**Calculated surface energy and mean nearest-neighbour distance of films with (010) faces**

We calculate the surface energy and mean nearest-neighbour distance of 18 films with (010) faces with MACE-MPA-0, using MACE 0.3.16, and collect the values in the table below.

| crystal | crystal structure | film | surface energy (J/m²) | mean nearest-neighbour distance (Å) |
|---|---|---|---|---|
| WMo(010) | Cmmm | 11.3 Å | 3.04 | 2.71 |
| W3MoSi8(010) | Cmmm | 7.9 Å | 2.30 | 2.56 |
| Al3CoRhRu(010) | Amm2 | 8.3 Å | 2.20 | 2.52 |
| Li2TiO3(010) | C2/c | 4.3 Å | 2.02 | 1.90 |
| Al2Ru(010) | Fddd | 6.0 Å | 2.01 | 2.57 |
| Fe2SiGe(010) | Pmn2_1 | 11.0 Å | 1.87 | 2.35 |
| TiIrSi2(010) | Pmc2_1 | 14.0 Å | 1.57 | 2.41 |
| GaAlN2(010) | Pmc2_1 | 16.5 Å | 1.56 | 1.89 |
| Al3Ni2Cu(010) | Cmmm | 6.1 Å | 1.48 | 2.48 |
| MgZnO2(010) | Pmc2_1 | 22.4 Å | 1.22 | 1.97 |
| TiTa2NbO8(010) | Imm2 | 10.3 Å | 0.77 | 1.96 |
| BaAl2Si2(010) | Pnma | 6.4 Å | 0.76 | 2.63 |
| PtOsO4(010) | Cmmm | 6.4 Å | 0.69 | 1.98 |
| YWO4(010) | Cmmm | 13.8 Å | 0.64 | 2.04 |
| ZrO2(010) | Pnma | 8.0 Å | 0.61 | 1.98 |
| AlGa4SbAs4(010) | Cm | 4.1 Å | 0.50 | 2.46 |
| GaIn2Sb2As(010) | Cm | 6.7 Å | 0.42 | 2.60 |
| Ge2Sb2Te5(010) | Cm | 6.1 Å | 0.08 | 2.79 |

Sorting by surface energy leaves the mean nearest-neighbour distance without a recognizable pattern.